**Band gap and density, computed for crystals that contain selenium**

Below you'll find the band gap and density of 13 crystals that contain selenium. Everything was calculated in VASP 6.6.1 at the r2SCAN level. The mean atomic mass is fixed by the formula alone and isn't an output of the calculations.

```
crystal	structure	band gap (eV)	density (g/cm³)	mean atomic mass (u)
SeF4	P2_12_12_1	4.81	3.347	30.99
InSe	P-6m2	1.13	5.026	96.90
SnSe2	I4_1/amd	0.52	5.262	92.22
ZnCdSe2	P-4m2	1.29	5.428	83.93
SnSe2	P4_2/mnm	0.00	5.506	92.22
Sb2Se3	Pnma	1.15	5.507	96.09
Ga3Se	I4/mmm	0.00	5.892	72.03
InSe2	P4/nmm	0.00	6.363	90.92
BiSe2	rutile	0.00	6.381	122.31
PbSe	wurtzite	1.48	6.596	143.09
GePbSe2	R-3m	0.32	7.064	109.44
Te3Se	Cu3Au type	0.00	7.325	115.44
PbSe	NiAs type	0.12	7.954	143.09
```

The highest density in the table belongs to PbSe (NiAs type), at 7.954 g/cm³, and the lowest to SeF4, at 3.347 g/cm³. In most cases, a crystal with a higher mean atomic mass also has a higher density. It doesn't hold for InSe compared with Ga3Se. Its mean atomic mass is higher (96.90 u against 72.03 u), yet its density, at 5.026 g/cm³, is lower than that of Ga3Se, at 5.892 g/cm³. The volume per atom is 32.0 Å³ for InSe and 20.3 Å³ for Ga3Se. Since density is mean atomic mass divided by volume per atom, the larger volume makes InSe less dense, heavier atoms and all. Averaged over the 3 crystals that contain lead, density comes to 7.205 g/cm³. For all the others it's 5.604 g/cm³.